I ran PBEsol calculations in GPAW on 9 point defects in crystals that contain arsenic to get their defect formation energy, outward shift of the neighbours, maximum shift of a host atom and maximum gap near the Fermi level. The table gives the results.

```
crystal,crystal structure,defect,defect formation energy (eV),mean outward shift of neighbours (Å),max. shift of a host atom (Å),max. gap near the Fermi level (eV)
Al2AsP,R3m,"As-on-P antisite, +1.2% biaxial strain in the (0001) plane, cell of 52 atoms",0.23,0.064,0.1,1.3
Cu6Hg3As4S12,R3,"Hg-on-As antisite (site 2 of 2), cell of 25 atoms",0.87,0.310,0.4,0.3
SbAsTe2S,–,"S-on-As antisite, sheet, cell of 35 atoms",0.89,0.093,0.5,0.6
GaBSbAs,R3m,"Sb-on-Ga antisite, cell of 28 atoms",2.65,0.230,0.4,0.2
B3AsP2,P3m1,"B vacancy (next to 1 As and 3 P), cell of 23 atoms",3.19,0.032,0.1,0.3
GaAlAs2,R3m,"Ga vacancy, cell of 27 atoms",3.58,-0.276,0.3,0.8
Al2GaAs3,Cc,"Ga vacancy, cell of 35 atoms",3.72,-0.215,0.3,1.2
Al4AsP3,Cm,"As vacancy, cell of 31 atoms",3.77,-0.258,0.4,1.0
Al4As3P,Amm2,"Al vacancy (next to 3 As and 1 P), cell of 31 atoms",4.22,-0.158,0.3,0.9
```

The Al vacancy in Al4As3P has the highest defect formation energy in the table, 4.22 eV, and the As-on-P antisite in Al2AsP the lowest, 0.23 eV. There is a tendency for the outward shift of the neighbours to be smaller in crystals whose defect formation energy is higher, but it does not hold for every pair. The Al vacancy in Al4As3P does not fit this: its defect formation energy is higher than that of the Ga vacancy in GaAlAs2 (4.22 eV against 3.58 eV), yet its outward shift of the neighbours is larger (-0.158 Å against -0.276 Å).

The defect energies are for neutral defects, with atoms exchanged with the pure elements.